## Calculated density of states near the Fermi level and Fermi velocity of crystals of space group R-3m that contain nitrogen

This table holds calculated density of states near the Fermi level and Fermi velocity for 6 crystals of space group R-3m that contain nitrogen. The method is rSCAN, and the program is VASP. Before these calculations, each structure was relaxed with PBE.

```
crystal  DOS within 0.2 eV of the Fermi level (states/eV per atom)  mean Fermi velocity (×10⁵ m/s)
Ti2N                                                           0.8                           3.027
Sr2N                                                           0.3                           4.936
Ba2N                                                           0.5                           3.165
Ca2N                                                           0.3                           5.013
Hf2CN                                                          0.2                           9.304
ZrTiN2                                                         0.4                           6.742
```

- Fermi velocity ranges from 3.027 ×10⁵ m/s for Ti2N to 9.304 ×10⁵ m/s for Hf2CN.
- A higher density of states near the Fermi level tends to go with a lower Fermi velocity.
- Against this tendency, the density of states near the Fermi level of ZrTiN2 exceeds that of Sr2N (0.4 states/eV per atom against 0.3 states/eV per atom), while its Fermi velocity is higher: 6.742 ×10⁵ m/s against 4.936 ×10⁵ m/s.
- In the series Ca2N 5.013 ×10⁵ m/s, Sr2N 4.936 ×10⁵ m/s, Ba2N 3.165 ×10⁵ m/s, one element moves down its group and the Fermi velocity falls at each step.